On the basal-plane product of resistivity and mean free path and Drude plasma energy of crystals of space group I4/mmm

Using VASP with PBE, we computed basal-plane product of resistivity and mean free path and Drude plasma energy for 15 crystals of space group I4/mmm. The values follow. The mean atomic mass is taken from the formula rather than computed.

\begin{tabular}{lrrr}
\hline
crystal & mean atomic mass (u) & basal-plane product of resistivity and mean free path (×10⁻¹⁶ Ω m²) & Drude plasma energy (eV) \\
\hline
CaRh2P2 & 61.57 & 33.642 & 2.77 \\
CsO2 & 54.97 & 24.785 & 1.64 \\
LaPd2As2 & 100.32 & 22.811 & 4.06 \\
LaRu2P2 & 80.60 & 19.621 & 4.27 \\
CaPd2P2 & 62.97 & 16.507 & 4.93 \\
ScAu2 & 146.30 & 16.215 & 4.49 \\
Ti2Cd & 69.38 & 15.801 & 3.10 \\
NaGa4 & 60.38 & 13.633 & 5.45 \\
SrRh2P2 & 71.08 & 12.788 & 4.21 \\
BaRh2P2 & 81.02 & 12.329 & 4.16 \\
YNi2P2C & 46.71 & 11.529 & 4.43 \\
VPd3 & 92.55 & 9.487 & 4.06 \\
Li2Mg & 12.73 & 8.854 & 6.92 \\
W4Mo & 166.26 & 8.025 & 7.37 \\
Fe2PdPt & 103.30 & 7.631 & 6.03 \\
\hline
\end{tabular}

Of all entries, CaRh2P2 has the largest basal-plane product of resistivity and mean free path, at 33.642 ×10⁻¹⁶ Ω m², and Fe2PdPt the smallest, at 7.631 ×10⁻¹⁶ Ω m². Where the basal-plane product of resistivity and mean free path is larger, the Drude plasma energy is usually lower. This does not hold for CaPd2P2 and VPd3. Although CaPd2P2 has the larger basal-plane product of resistivity and mean free path (16.507 ×10⁻¹⁶ Ω m² against 9.487 ×10⁻¹⁶ Ω m²), its Drude plasma energy of 4.93 eV is higher than the 4.06 eV of VPd3.